**Calculated density of states near the Fermi level and work function of films that contain vanadium**

We calculated the density of states near the Fermi level and work function for 11 films that contain vanadium with PBEsol in Quantum ESPRESSO 7.5, and the results are listed below. The crystal structures themselves come from an earlier relaxation with PBE, a separate method.

```
crystal,crystal structure,film,DOS within 0.2 eV of the Fermi level (states/eV per atom),work function (eV)
TiTaV3(110),–,"8 Å, Ti at the surface",1.5,3.784
TaV(100),Cmmm,6.4 Å,1.6,3.856
TaNbV3(110),–,"8 Å, Nb at the surface",1.3,4.053
VB(001),–,"9 Å, V at the surface",0.5,4.060
V2CN(110),P4/mmm,10.3 Å,0.7,4.223
TaV4(110),–,"8 Å, V at the surface",1.5,4.287
V2WB3(001),–,"9 Å, W at the surface",0.6,4.394
VAl3(100),I4/mmm,9.4 Å,0.6,4.476
VReSi4(100),C2/m,7.7 Å,0.7,4.507
V2SeO3(100),–,"9 Å, Se at the surface",0.5,5.225
VO2(100),–,"9 Å, O at the surface",0.4,5.874
```

The work function and the density of states near the Fermi level tend to move in opposite directions: where the work function is larger, the density of states near the Fermi level is mostly lower. Here is one case that does not fit: the work function is 4.507 eV for VReSi4(100) and 4.060 eV for VB(001), while the density of states near the Fermi level is 0.7 states/eV per atom for VReSi4(100) and 0.5 states/eV per atom for VB(001), so VReSi4(100) has the higher density of states near the Fermi level of the two. The largest work function belongs to VO2(100) (5.874 eV), and the smallest to TiTaV3(110) (3.784 eV). TaNbV3(110) and VB(001) are close in work function, 4.053 eV against 4.060 eV, yet they differ clearly in density of states near the Fermi level, 1.3 states/eV per atom against 0.5 states/eV per atom.